## Crystals that contain tantalum: formation energy, c-axis phonon-limited resistivity at 300 K and basal-plane Drude plasma energy

Below are 15 crystals that contain tantalum. For each one the table gives the formation energy, c-axis phonon-limited resistivity at 300 K and basal-plane Drude plasma energy, as calculated with PBEsol in the unnamed plane-wave code.

```
crystal   structure  formation energy (eV/atom)  c-axis phonon-limited resistivity at 300 K (μΩ cm)  basal-plane Drude plasma energy (eV)
Ta2V         I4/mmm                       0.029                                               29.80                                   7.6
TaNb2        I4/mmm                      -0.007                                               20.26                                   8.6
Ta3W2        I4/mmm                      -0.087                                               11.72                                   7.8
TaMo5        P4/mmm                      -0.088                                                5.68                                   7.6
TaW3         P4/mmm                      -0.093                                                3.88                                   7.3
TaMo3        P4/mmm                      -0.125                                                4.41                                   7.8
Ta3AlRu2     P4/mmm                      -0.235                                              127.91                                   4.6
TaVC2         P-3m1                      -0.251                                               21.92                                   4.0
TiTaAlMo       P4mm                      -0.278                                               31.10                                   3.1
Ta2Al3Co       R-3m                      -0.403                                               32.23                                   3.5
TaVC2          R-3m                      -0.578                                               33.39                                   5.6
TaMo2CN2       P3m1                      -0.641                                               35.80                                   4.3
TaNbMoP3        P-6                      -0.956                                               14.58                                   3.8
TiTaCN          R3m                      -1.222                                               21.11                                   7.5
TiTa2N3       P-6m2                      -1.427                                              106.65                                   3.7
```

- There is a general tendency for the basal-plane Drude plasma energy to be higher in crystals whose formation energy is higher.
- Exceptions exist. For TaVC2 (P-3m1), the formation energy is -0.251 eV/atom and the basal-plane Drude plasma energy 4.0 eV, for TiTaCN they are -1.222 eV/atom and 7.5 eV, so the formation energy of TaVC2 (P-3m1) is higher while its basal-plane Drude plasma energy is lower.
- The table spans formation energy values from -1.427 eV/atom for TiTa2N3 up to 0.029 eV/atom for Ta2V.
- On average, the formation energy is -1.097 eV/atom for the 3 crystals that contain nitrogen, and -0.256 eV/atom for the others.